### Work function and density of states near the Fermi level for a set of films with (111) faces

For 7 films with (111) faces, work function and density of states near the Fermi level were calculated with PW91 using GPAW. The results are given below. Structures used here come from an earlier relaxation with PBEsol.

```
crystal        crystal structure                     film  work function (eV)  DOS within 0.2 eV of the Fermi level (states/eV per atom)
YSn3(111)             Cu3Au type                    8.1 Å               4.039                                                      0.493
Ga3Au2Sb(111)                  –  14 Å, Sb at the surface               4.318                                                      0.353
Co(111)                      fcc                    8.0 Å               5.084                                                      0.754
Cu3Au(111)                     –  11 Å, Cu at the surface               4.924                                                      0.365
CoSi2(111)              fluorite                   15.3 Å               5.098                                                      0.466
LaB6(111)                  Pm-3m                    9.5 Å               4.083                                                      0.085
Fe(111)                      fcc                    3.9 Å               3.930                                                      1.746
```

No clear relation between work function and density of states near the Fermi level is seen in this table. The density of states near the Fermi level ranges from 0.085 states/eV per atom for LaB6(111) to 1.746 states/eV per atom for Fe(111).